## Calculated minimum direct gaps of crystals of space group Fm-3m

The minimum direct gaps of 9 crystals of space group Fm-3m are listed below. They were computed with VASP 6.6.1, using G0W0@PBE. The crystal structures had been relaxed with PBE before these calculations. Unlike the other columns, the mean atomic mass comes from the formula alone.

| crystal | minimum direct gap (eV) | mean atomic mass (u) |
|---|---|---|
| Ba2YTaO6 | 4.8 | 64.1 |
| Li3Bi | 1.6 | 57.4 |
| Na2TaNbO6 | 2.9 | 41.6 |
| Rb2NaYF6 | 10.0 | 39.7 |
| ZrTiGe2O6 | 1.7 | 38.0 |
| Li3Sb | 3.1 | 35.6 |
| Li6Br3N | 3.7 | 29.5 |
| Sr2FeH6 | 2.4 | 26.3 |
| Li3As | 3.2 | 23.9 |

The data give no clear trend between the mean atomic mass and the minimum direct gap. The minimum direct gap of Rb2NaYF6 is 10.0 eV, the largest in the table. The minimum direct gap of Li3Bi is 1.6 eV, the smallest.